Computed density and mean nearest-neighbour distance of selected crystals that contain strontium

The density and mean nearest-neighbour distance of 13 crystals that contain strontium were obtained from PET-MAD-S 1.6 calculations performed with UPET and are collected in the table. The column for the mean atomic mass is given by the formula and does not depend on the calculations.

```
crystal,structure,density (g/cm³),mean atomic mass (u),mean nearest-neighbour distance (Å)
SrMgH4,P4/mmm,2.61,19.3,2.22
Ba2SrTi3O9,Cmmm,5.77,43.3,2.14
Sr2NF,R-3m,4.54,52.1,2.62
SrFe2P2,I4/mmm,5.27,52.3,2.39
Sr2SO,P4/mmm,4.01,55.8,2.85
SrAl2Ge2,P-3m1,4.11,57.4,2.69
SrSnN2,P4/nmm,5.86,58.6,2.17
SrLa2P2Cl2,Cc,4.41,71.2,2.88
K5BaSrSb3,I-4m2,3.02,78.6,3.58
Sr4ScNbSe8,C2/m,4.60,80.0,2.72
SrCaCu2Sb2,P-3m1,5.59,83.1,2.83
SrSn2Sb2,P-3m1,5.61,113.7,3.07
BaSrHgAs2,P3m1,6.20,115.1,3.03
```

The mean atomic mass and the mean nearest-neighbour distance are found to rise together in most cases. A departure from this tendency is seen for SrSnN2 and Sr2NF. Although the mean atomic mass of SrSnN2 (58.6 u) is higher than that of Sr2NF (52.1 u), its mean nearest-neighbour distance is smaller, at 2.17 Å against 2.62 Å. A further exception is observed for Sr4ScNbSe8 and Sr2SO: the mean atomic mass of Sr4ScNbSe8 is higher (80.0 u against 55.8 u), but its mean nearest-neighbour distance is smaller than that of Sr2SO (2.72 Å against 2.85 Å). The mean nearest-neighbour distance ranges from 2.14 Å for Ba2SrTi3O9 to 3.58 Å for K5BaSrSb3.